## Work function, surface energy, band gap and mean nearest-neighbour distance of films with (11-20) faces

This table covers 20 films with (11-20) faces. Their work function, surface energy, band gap and mean nearest-neighbour distance were calculated in VASP at the PBEsol level.

| crystal | crystal structure | film | work function (eV) | surface energy (J/m²) | band gap (eV) | mean nearest-neighbour distance (Å) |
|---|---|---|---|---|---|---|
| CaIn2(11-20) | P6_3/mmc | 7.3 Å | 3.81 | 0.818 | 0.0 | 3.0805 |
| Al6Ag(11-20) | R-3 | 11.3 Å | 4.19 | 1.070 | 0.0 | 2.7647 |
| AuPd(11-20) | R-3m | 7.1 Å | 5.00 | 1.617 | 0.0 | 2.7262 |
| HfSe(11-20) | WC type | 3.5 Å | 4.24 | 1.381 | 0.0 | 2.7032 |
| PtSn(11-20) | NiAs type | 4.1 Å | 4.70 | 1.054 | 0.0 | 2.6852 |
| MgAl2AgAu2(11-20) | P-3m1 | 9.0 Å | 4.58 | 1.047 | 0.0 | 2.6827 |
| Al6Ni(11-20) | R-3m | 5.6 Å | 4.24 | 1.262 | 0.0 | 2.5960 |
| KNbS2(11-20) | P6_3/mmc | 5.1 Å | 3.20 | 1.001 | 0.0 | 2.5949 |
| LuYPCl(11-20) | R3m | 3.9 Å | 2.91 | 1.107 | 0.0 | 2.5872 |
| MgAl2Si2(11-20) | P-3m1 | 6.1 Å | 4.70 | 1.030 | 0.0 | 2.5458 |
| CuIr(11-20) | WC type | 6.6 Å | 4.83 | 2.514 | 0.0 | 2.5331 |
| Cu3Au(11-20) | R-3m | 8.1 Å | 4.77 | 1.410 | 0.0 | 2.4700 |
| NiAg(11-20) | WC type | 4.0 Å | 4.52 | 1.527 | 0.0 | 2.4584 |
| IrRuSi4(11-20) | R-3m | 7.6 Å | 4.89 | 1.584 | 0.0 | 2.3975 |
| NbSi2B(11-20) | R3m | 4.7 Å | 4.42 | 1.685 | 0.0 | 2.1837 |
| ZrWC(11-20) | P3m1 | 6.2 Å | 3.30 | 2.933 | 0.0 | 2.0916 |
| TaNbN(11-20) | P3m1 | 6.2 Å | 3.69 | 2.991 | 0.0 | 2.0747 |
| NbB2(11-20) | P6/mmm | 6.2 Å | 4.86 | 2.983 | 0.0 | 1.9652 |
| V2CO(11-20) | R-3m | 5.9 Å | 3.93 | 2.554 | 0.0 | 1.9562 |
| AlGaInN3(11-20) | P3m1 | 9.1 Å | 4.79 | 1.676 | 0.0 | 1.9339 |

As the surface energy rises, the mean nearest-neighbour distance mostly drops, though not in every case. Compare AuPd(11-20) and MgAl2Si2(11-20): AuPd(11-20) has the higher surface energy, 1.617 J/m² against 1.030 J/m², yet its mean nearest-neighbour distance of 2.7262 Å is larger than the 2.5458 Å found for MgAl2Si2(11-20).

CuIr(11-20) and V2CO(11-20) have nearly the same surface energy (2.514 J/m² and 2.554 J/m²) but clearly different mean nearest-neighbour distances (2.5331 Å and 1.9562 Å). In this set, the mean nearest-neighbour distance is largest for CaIn2(11-20) (3.0805 Å) and smallest for AlGaInN3(11-20) (1.9339 Å).